Calculations with PET-OMat-S in UPET yielded the density and mean nearest-neighbour distance of 9 crystals that contain oxygen, which are listed below. The mean atomic mass is not a calculated quantity but follows directly from the chemical formula.

| crystal | structure | density (g/cm³) | mean nearest-neighbour distance (Å) | mean atomic mass (u) |
|---|---|---|---|---|
| IrWO4 | P2_1/c | 10.538 | 2.008 | 73 |
| SrCdO2 | P4/mmm | 6.142 | 2.487 | 58 |
| LiLaTa2O7 | I-4m2 | 6.694 | 2.033 | 56 |
| HfTi2WO8 | Pmmm | 6.943 | 2.018 | 49 |
| SrMoSnO6 | P312 | 4.907 | 2.030 | 44 |
| Mg2CrWO8 | Amm2 | 4.271 | 1.782 | 34 |
| Al2GaInO6 | P-6m2 | 4.947 | 1.993 | 33 |
| Al2NiCu3O6 | C2/m | 5.254 | 1.869 | 33 |
| MgZnO2 | Cm | 4.104 | 1.991 | 30 |

Crystals with a larger mean nearest-neighbour distance tend to have a higher mean atomic mass as well. Not all crystals follow this pattern. The mean nearest-neighbour distance is larger for LiLaTa2O7 (2.033 Å) than for IrWO4 (2.008 Å), whereas the mean atomic mass of LiLaTa2O7 (56 u) is lower than that of IrWO4 (73 u). The trend is also broken by MgZnO2 relative to Mg2CrWO8: despite a larger mean nearest-neighbour distance (1.991 Å versus 1.782 Å), MgZnO2 shows a mean atomic mass of 30 u, which is lower than the 34 u of Mg2CrWO8.